Crystals that contain oxygen compared by volume per atom and density

For 11 crystals that contain oxygen we calculated volume per atom and density with PBE, using VASP, and collected the results in the table. Mean atomic masses are listed for reference. They follow from the formula alone. PBE typically overestimates volumes slightly, so the densities it gives are slightly too low.

| crystal | mean atomic mass (u) | volume per atom (Å³) | density (g/cm³) |
|---|---|---|---|
| CdO5 (F-43m) | 32 | 10.22 | 5.2 |
| HfSiO4 (Cmmm) | 45 | 10.36 | 7.2 |
| Zn3O (Cu3Au type) | 53 | 13.47 | 6.5 |
| SbO4 (I4/mmm) | 37 | 13.67 | 4.5 |
| LiHf4O3 (P-6m2) | 96 | 13.83 | 11.5 |
| Sc2TaO2 (P6/mmm) | 61 | 14.25 | 7.1 |
| SrAlO4 (P2/c) | 30 | 14.45 | 3.4 |
| MgZr2O3 (P-6m2) | 42 | 14.83 | 4.8 |
| Li4Zr3O (P3m1) | 40 | 19.94 | 3.3 |
| KZnWO4 (F-43m) | 50 | 23.78 | 3.5 |
| Bi3O (Pm-3n) | 161 | 25.79 | 10.3 |

There is a tendency for the mean atomic mass to be higher in crystals whose density is higher. The tendency does not hold for CdO5 and KZnWO4. The density of CdO5 is higher, at 5.2 g/cm³ against 3.5 g/cm³, but its mean atomic mass is lower: 32 u against 50 u. For KZnWO4 the volume per atom is 23.78 Å³, and for CdO5 it is 10.22 Å³. This is why KZnWO4 ends up less dense, even with the heavier atoms. No crystal here exceeds the density of LiHf4O3, which is 11.5 g/cm³, and none falls below that of Li4Zr3O, which is 3.3 g/cm³.